## Computed electron affinity and band gap for films with (11-20) faces

Below are 10 films with (11-20) faces with their electron affinity and band gap, each calculated with LDA using CP2K. We took the structures as relaxed with PBE and did not relax them again.

<table>
<tr><th>crystal</th><th>crystal structure</th><th>film</th><th>electron affinity (eV)</th><th>band gap (eV)</th></tr>
<tr><td>AlBN2(11-20)</td><td>P3m1</td><td>8.6 Å</td><td>2.60</td><td>2.77</td></tr>
<tr><td>Al2AsP(11-20)</td><td>R3m</td><td>4.0 Å</td><td>3.88</td><td>2.09</td></tr>
<tr><td>AlN(11-20)</td><td>P6_3/mmc</td><td>8.3 Å</td><td>2.89</td><td>2.09</td></tr>
<tr><td>SiSn(11-20)</td><td>P3m1</td><td>4.3 Å, H-capped</td><td>3.25</td><td>1.85</td></tr>
<tr><td>SiGe2Sn(11-20)</td><td>R3m</td><td>4.2 Å, H-capped</td><td>3.07</td><td>1.84</td></tr>
<tr><td>ScAlN2(11-20)</td><td>P3m1</td><td>5.0 Å</td><td>2.83</td><td>1.69</td></tr>
<tr><td>ZnHg4S5(11-20)</td><td>R3m</td><td>6.2 Å</td><td>4.82</td><td>1.04</td></tr>
<tr><td>Al2GaIn2As5(11-20)</td><td>R3m</td><td>6.3 Å</td><td>4.79</td><td>0.45</td></tr>
<tr><td>Al4GaAs5(11-20)</td><td>R3m</td><td>6.1 Å</td><td>5.04</td><td>0.33</td></tr>
<tr><td>CdGeN2(11-20)</td><td>R3m</td><td>5.0 Å</td><td>5.26</td><td>0.28</td></tr>
</table>

The band gap is largest for AlBN2(11-20), with 2.77 eV, and smallest for CdGeN2(11-20), with 0.28 eV. The band gap and the electron affinity tend to move in opposite directions, so a larger band gap usually comes with a smaller electron affinity. Compare Al2AsP(11-20) and ScAlN2(11-20). The band gap is larger for Al2AsP(11-20) (2.09 eV against 1.69 eV), but the electron affinity of Al2AsP(11-20) is larger (3.88 eV against 2.83 eV), contrary to the trend.